The table lists the minimum direct gaps of 9 crystals that contain sodium, calculated with PW91 in GPAW. All calculations use structures previously relaxed with PBE. The column of mean atomic mass is obtained directly from the composition.

| crystal | mean atomic mass (u) | minimum direct gap (eV) |
|---|---|---|
| NaIO4 (I4_1/a) | 35.6 | 2.15 |
| NaZrTiBiO6 (Cm) | 46.7 | 3.15 |
| Na2HgO2 (I4/mmm) | 55.7 | 1.88 |
| Na2ZnO2 (P2_1/c) | 28.7 | 1.49 |
| Na3AuBr4 (I4/mmm) | 73.2 | 1.99 |
| Na2PtC2 (P-3m1) | 53.0 | 0.41 |
| Na4AgCl5 (Immm) | 37.7 | 3.02 |
| NaGaSe2 (I4/mcm) | 62.7 | 1.68 |
| Na2SbH2I (Pm) | 49.4 | 1.01 |

The minimum direct gap does not follow the mean atomic mass in any consistent way here. Extremes of minimum direct gap: maximum 3.15 eV (NaZrTiBiO6), minimum 0.41 eV (Na2PtC2).